# Table of volume per atom and density for crystals that contain cobalt

Below are calculated values of volume per atom and density for 16 crystals that contain cobalt. The calculations used PET-OMat-S in UPET 0.3.1. The mean atomic mass is not a calculated result. It follows from the formula.

```
crystal              mean atomic mass (u)  volume per atom (Å³)  density (g/cm³)
Al6CoPt5 (Cmmm)                       100                 14.34             11.5
Co6Ru (Cmcm)                           65                 12.02              9.0
InCo3AgBi (P-6m2)                     101                 16.52             10.2
Hf5Co4Ni (P4/mmm)                     119                 15.77             12.5
NbCo6Si3Ge3 (P6mm)                     58                 12.48              7.7
AlCoCuAg (I-4m2)                       64                 13.56              7.9
Co7Cu3 (P3m1)                          60                 11.13              9.0
Co3Ru2Si10 (I4/mmm)                    44                 13.79              5.3
CoPd3 (P6_3/mmc)                       95                 14.42             10.9
Co3NiH4 (Pm-3m)                        30                  6.36              7.8
BeCo2Si (Heusler)                      39                  9.62              6.7
Al6CoAu (P-6m2)                        52                 16.04              5.4
CoGe (R-3m)                            66                 12.87              8.5
NdCo2Ge2 (I4/mmm)                      81                 16.66              8.1
Ta4Co2WMo (P4/mmm)                    140                 15.77             14.8
Nb3V3CoRh (R3)                         74                 15.05              8.2
```

In this table, the mean atomic mass tends to be higher where the volume per atom is larger. Compare Al6CoAu with Al6CoPt5. The volume per atom of Al6CoAu is larger, at 16.04 Å³ versus 14.34 Å³. Its mean atomic mass, at 52 u versus 100 u, is lower all the same. Likewise, Co3Ru2Si10 has a larger volume per atom than Co6Ru, at 13.79 Å³ compared with 12.02 Å³. Its mean atomic mass of 44 u is nevertheless lower than the 65 u of Co6Ru.